# Computed densities for crystals that contain tin

For 10 crystals that contain tin, the densities were calculated with PBE. The calculations were performed with the unnamed code, and the results are collected in the table. The column for the mean atomic mass contains no calculated results, since this quantity is determined by the formula.

\begin{tabular}{lrr}
\hline
crystal & mean atomic mass (u) & density (g/cm³) \\
\hline
Ca2SnO3 (P6/mmm) & 41.1 & 3.88 \\
Ge3SnN (Pm-3m) & 70.1 & 4.00 \\
HfSn2S6 (P-31m) & 67.6 & 4.14 \\
Sn4Se3 (R-3m) & 101.7 & 5.66 \\
ScSn3Se (P-6m2) & 96.0 & 6.00 \\
ZnSnN2 (P-4m2) & 53.0 & 6.21 \\
CoSn (zinc blende) & 88.8 & 6.28 \\
Sn5As3 (Pm-3m) & 102.3 & 6.53 \\
SiSn5 (P-62m) & 103.6 & 6.64 \\
RuSn3 (Cu3Au type) & 114.3 & 8.67 \\
\hline
\end{tabular}

The density ranges from 3.88 g/cm³ for Ca2SnO3 to 8.67 g/cm³ for RuSn3. The mean atomic masses and densities in the table are broadly correlated: crystals with a higher mean atomic mass mostly show a higher density.

One deviation from the trend is found when Ge3SnN is compared with ZnSnN2: with a higher mean atomic mass (70.1 u against 53.0 u), Ge3SnN nevertheless has a density that is lower (4.00 g/cm³ against 6.21 g/cm³). The greater mean atomic mass of Ge3SnN is outweighed by the larger volume per atom, 29.1 Å³ compared with 14.2 Å³ for ZnSnN2, so that Ge3SnN is the less dense of the two. An additional case in which the trend is not obeyed is given by Sn4Se3 and CoSn. Of the two, the higher mean atomic mass is found for Sn4Se3, at 101.7 u versus 88.8 u, while the density of Sn4Se3 is lower, at 5.66 g/cm³ versus 6.28 g/cm³. Although the atoms of Sn4Se3 are heavier, Sn4Se3 is the less dense of the two, because they take up more room (29.8 Å³ per atom against 23.5 Å³ for CoSn).